The elastic constant C11, elastic constant C33 and formation energy shown here for 14 crystals of space group P-6m2 were obtained by calculation, with PET-MAD-S 1.6 as the method and UPET as the program.

| crystal | C11 (GPa) | C33 (GPa) | formation energy (eV/atom) |
|---|---|---|---|
| InTl3C3 | 133.0 | 116.19 | 1.4047 |
| BaLu2Hf | 48.4 | 80.15 | 0.2330 |
| LiY6Sc | 58.6 | 62.15 | 0.0962 |
| Na6CS | 24.9 | 46.44 | 0.0402 |
| In3Cd2Ag3 | 74.2 | 99.63 | -0.0005 |
| TiAl2Rh | 166.0 | 233.77 | -0.5393 |
| HfMo5N6 | 460.3 | 512.89 | -0.5409 |
| MgSnSe2 | 55.3 | 99.85 | -0.7440 |
| Zr4CdGeC2 | 230.1 | 216.96 | -0.8050 |
| Zr4HgGeC2 | 224.6 | 188.62 | -0.8378 |
| Hf2Mo2CN3 | 448.6 | 598.16 | -0.8803 |
| Lu2AlAs3 | 149.4 | 200.15 | -1.0311 |
| Y2AlAs3 | 138.0 | 184.07 | -1.0813 |
| ZrHf3Nb4N8 | 485.6 | 553.15 | -1.6524 |

No crystal in the table exceeds InTl3C3 in formation energy, which reaches 1.4047 eV/atom there, and none falls below ZrHf3Nb4N8, at -1.6524 eV/atom. As a rule, though not a strict one, the crystals with a higher elastic constant C33 are those with a lower formation energy.

The tendency does not always hold. For HfMo5N6 the elastic constant C33 is 512.89 GPa, for Y2AlAs3 it is 184.07 GPa. The formation energy of HfMo5N6 is -0.5409 eV/atom, which is higher than the -1.0813 eV/atom of Y2AlAs3. Likewise, when we compare InTl3C3 with Na6CS, InTl3C3 has the higher elastic constant C33 of the two, at 116.19 GPa versus 46.44 GPa, whereas its formation energy, 1.4047 eV/atom, is higher than that of Na6CS, which is 0.0402 eV/atom. The mean formation energy is -1.0984 eV/atom for the 3 crystals that contain zirconium and -0.2767 eV/atom for all the others.